The table below lists the change in volume per atom and substitution energy of 11 point defects in crystals that contain carbon, all calculated with SevenNet-0 in SevenNet.

```
crystal,crystal structure,defect,change in volume (%),substitution energy (eV)
Hf8CN4,R-3m,"S-doped, cell of 26 atoms",2.816,1.80
ZrHfC2,R-3m,"P-doped, cell of 28 atoms",2.485,-0.01
LuNi2B2C,I4/mmm,"Ag-doped, cell of 30 atoms",2.340,1.70
TiNbCN,R3m,"Zr-doped, cell of 28 atoms",2.040,0.34
C,diamond,"Ga-doped, +0.5% biaxial strain in the (111) plane, cell of 32 atoms",1.814,4.97
Si7C,R3,"Al-doped, cell of 32 atoms",1.076,0.29
TaNb3C4,Pm-3m,"Zr-doped, cell of 32 atoms",0.966,-0.67
Si3GeSn2C4,R3m,"B-doped, cell of 30 atoms",0.843,-0.18
TaNbC2,P-6m2,"B-doped, cell of 32 atoms",0.728,-0.09
Zr3CN2,P-3m1,"Hf-doped, cell of 24 atoms",-0.415,-0.22
Ge7C,P3m1,"Si-doped, cell of 32 atoms",-0.506,-0.45
```

The change in volume per atom ranges from -0.506 % for Si-doped Ge7C up to 2.816 % for S-doped Hf8CN4. The substitution energy and the change in volume per atom mostly move together in this table, with a higher substitution energy usually meaning a larger change in volume per atom. The tendency does not hold for Ga-doped C and P-doped ZrHfC2. Although Ga-doped C has a higher substitution energy (4.97 eV against -0.01 eV), its change in volume per atom (1.814 %) is smaller than that of P-doped ZrHfC2 (2.485 %). A further case is B-doped TaNbC2 compared with Zr-doped TaNb3C4. Its substitution energy is higher, -0.09 eV rather than -0.67 eV, while its change in volume per atom is smaller, 0.728 % rather than 0.966 %. We treat the defects as neutral, and the energies assume atoms are exchanged with the pure elements.